Using the unnamed code, the band gap, volume per atom and density were calculated at the HSE12s level for 7 crystals that contain carbon, and the values are summarised in the following table.

```
crystal,structure,band gap (eV),volume per atom (Å³),density (g/cm³)
SiC,zinc blende,2.25,10.20,3.26
ScAl3C3,P6_3/mmc,0.77,11.45,3.35
ScGa3C3,P6_3/mmc,1.12,11.99,5.74
Si4GeC3,P-43m,0.00,12.53,3.66
Si2GeC,P-4m2,0.00,14.96,3.91
ScIn3C3,P6_3/mmc,1.16,15.24,6.62
ScTl3C3,P6_3/mmc,0.00,16.54,9.95
```

Broadly speaking, the volume per atom follows the density: where one is higher, the other is usually larger. This tendency is not without exceptions. ScGa3C3 has a higher density than Si4GeC3 (5.74 g/cm³ against 3.66 g/cm³), yet its volume per atom is smaller (11.99 Å³ against 12.53 Å³). The density follows directly from two quantities, the mean atomic mass and the volume per atom: their ratio, in u per Å³, multiplied by 1.6605 gives the value in g/cm³. The volume per atom grows with each step down the group in the series ScAl3C3 11.45 Å³, ScGa3C3 11.99 Å³, ScIn3C3 15.24 Å³, ScTl3C3 16.54 Å³, in which all other elements are kept the same.